For 16 crystals that contain oxygen, the table gives the mean nearest-neighbour distance, density and band gap as calculated in ABINIT at the PBEsol level. The band gaps here come from PBEsol, which usually underestimates them compared with measurement.

```
crystal	structure	mean nearest-neighbour distance (Å)	density (g/cm³)	band gap (eV)
ZrHfO4	R-3m	2.18	8.646	3.45
CuBiO2	P2_1/m	1.91	7.958	0.75
Ag2O	Pn-3m	2.04	7.376	0.00
La3InO	Pm-3m	2.71	7.231	0.00
InAgO2	R-3m	2.09	7.208	0.25
SrSnO3	Imma	2.15	6.354	1.85
NbGaO4	P-4m2	1.92	6.181	2.36
Ba2ScNbO6	P4/mmm	2.16	6.118	0.54
BaTiO3	R3m	2.06	6.082	2.33
BaSrTi2O6	R3m	2.06	5.650	2.13
SrCO3	R-3c	1.53	3.454	4.75
CaO	rock salt	2.38	3.446	3.55
K2IClO6	Pm	1.88	3.047	3.57
NaAlO2	P4_12_12	1.89	2.711	3.66
Na2O	antifluorite	2.39	2.443	1.97
SiO2	C222_1	1.61	2.175	5.62
```

The density and the band gap tend to move in opposite directions: a higher density usually comes with a smaller band gap. ZrHfO4 and Ba2ScNbO6 run counter to this tendency. The density of ZrHfO4 (8.646 g/cm³) exceeds that of Ba2ScNbO6 (6.118 g/cm³), whereas the band gap of ZrHfO4 (3.45 eV) is larger than that of Ba2ScNbO6 (0.54 eV).